Computed density, bulk modulus and linear thermal expansion coefficient at 300 K for crystals of three elements

The table lists the density, bulk modulus and linear thermal expansion coefficient at 300 K of 8 crystals of three elements, calculated with PBEsol in Quantum ESPRESSO. Mean atomic mass is included as a quantity fixed by the formula, independent of the calculations.

```
crystal      structure  mean atomic mass (u)  density (g/cm³)  bulk modulus (GPa)  linear thermal expansion at 300 K (×10⁻⁶/K)
La4PSe3          Pm-3m                102.94            6.314               79.61                                           10
Zr4PN3           Pm-3m                 54.74            6.772              216.09                                           10
AlGaAu    half-Heusler                 97.89            8.933              107.66                                           12
CsLaS2            R-3m                 83.98            4.431               40.36                                           14
CaMg2Sb2         P-3m1                 66.44            3.975               42.69                                           14
BaSr3O4          Pm-3m                 58.02            5.359               88.64                                           14
NaLiS     half-Heusler                 20.66            1.766               34.40                                           28
Li2MgTl        Heusler                 60.64            5.453               30.46                                           36
```

A higher bulk modulus is, for the most part, accompanied by a smaller linear thermal expansion coefficient at 300 K. AlGaAu and La4PSe3 run against this tendency. The bulk modulus of AlGaAu is higher (107.66 GPa against 79.61 GPa), yet its linear thermal expansion coefficient at 300 K is larger (12 ×10⁻⁶/K against 10 ×10⁻⁶/K).